This memo reports maximum gap near the Fermi level and maximum atomic spin moment for 14 point defects in crystals that contain oxygen. All values come from PBEsol calculations in Quantum ESPRESSO.

```
crystal     crystal structure                            defect  max. gap near the Fermi level (eV)  max. spin moment of an atom (μB)
Al3InO6                    Cm                           5.56% N                               2.537                             0.434
Na2CO3                   C2/m                           12.5% B                               3.862                             0.185
GaInCdO4                  R3m      In vacancy, cell of 27 atoms                               0.881                             0.420
Mg2VBO6                    R3  F interstitial, cell of 41 atoms                               2.344                             0.265
Mg2Ga3InO8               R-3m      Mg vacancy, cell of 27 atoms                               2.599                             0.414
K3NaS2O8                P-3m1  H interstitial, cell of 29 atoms                               2.020                             0.137
Sc2SO2               P6_3/mmc                            25% Ti                               1.244                             0.608
ZnSiO3                   C2/m      Si vacancy, cell of 29 atoms                               2.409                             0.800
ZrSiO4                  F-43m        Ga-doped, cell of 24 atoms                               4.883                             0.091
Li3PO4                 Pmn2_1         F-doped, cell of 32 atoms                               2.414                             0.115
ZnSnO3                    R3c        Au-doped, cell of 40 atoms                               0.819                             0.446
MgGeO3                    R-3      Mg vacancy, cell of 39 atoms                               3.752                             0.248
Ba2H3NO6                P-62m      Ba vacancy, cell of 23 atoms                               2.944                             0.101
NaLiTaNbO6                 R3        Cd-doped, cell of 40 atoms                               3.886                             0.084
```

- The Si vacancy in ZnSiO3 tops the table in maximum atomic spin moment with 0.800 μB. Cd-doped NaLiTaNbO6 sits at the bottom with 0.084 μB.
- The maximum gap near the Fermi level and the maximum atomic spin moment mostly move in opposite directions across the table.
- Compare Al3InO6 with 5.56% N and the H interstitial in K3NaS2O8. The maximum gap near the Fermi level of Al3InO6 with 5.56% N is larger, 2.537 eV against 2.020 eV, yet its maximum atomic spin moment of 0.434 μB is larger than the 0.137 μB of the H interstitial in K3NaS2O8.
- Splitting the table, the 3 crystals that contain sodium give a mean maximum atomic spin moment of 0.135 μB, the remaining ones 0.358 μB.
- The Si vacancy in ZnSiO3 and F-doped Li3PO4 share almost the same maximum gap near the Fermi level (2.409 eV, 2.414 eV) and still differ clearly in maximum atomic spin moment (0.800 μB, 0.115 μB).